The Poisson's ratio and bulk modulus below were calculated for 12 crystals of space group I4/mmm with MACE-MPA-0, using MACE 0.3.16. Unlike the other columns, mean atomic mass is taken from the formula rather than calculated.

```
crystal,Poisson's ratio,mean atomic mass (u),bulk modulus (GPa)
Y2Al5In,0.203,53,68
K2Na2HCl3,0.254,29,17
Rb5Sr2As3,0.259,83,17
Ba2Ti2S5O,0.263,55,77
Al3Ru4Mo,0.282,73,252
Y2InTl5,0.300,164,50
AlNi12SiGe2,0.308,57,183
In3Te2S,0.325,105,36
BaPd2P2,0.344,82,98
InNiSn,0.352,97,69
Na2SnBi5,0.354,151,39
LiPt8,0.356,174,219
```

A higher mean atomic mass tends to go with a higher Poisson's ratio. Rb5Sr2As3 and AlNi12SiGe2 break the pattern. The mean atomic mass of Rb5Sr2As3 is higher (83 u against 57 u), but its Poisson's ratio is lower (0.259 against 0.308). The Poisson's ratio is highest for LiPt8, at 0.356, and lowest for Y2Al5In, at 0.203. Averaged over the 3 crystals that contain aluminium, the Poisson's ratio is 0.264. Over the remaining crystals it is 0.312. Rb5Sr2As3 and BaPd2P2 have nearly the same mean atomic mass (83 u and 82 u) but clearly different Poisson's ratios (0.259 and 0.344).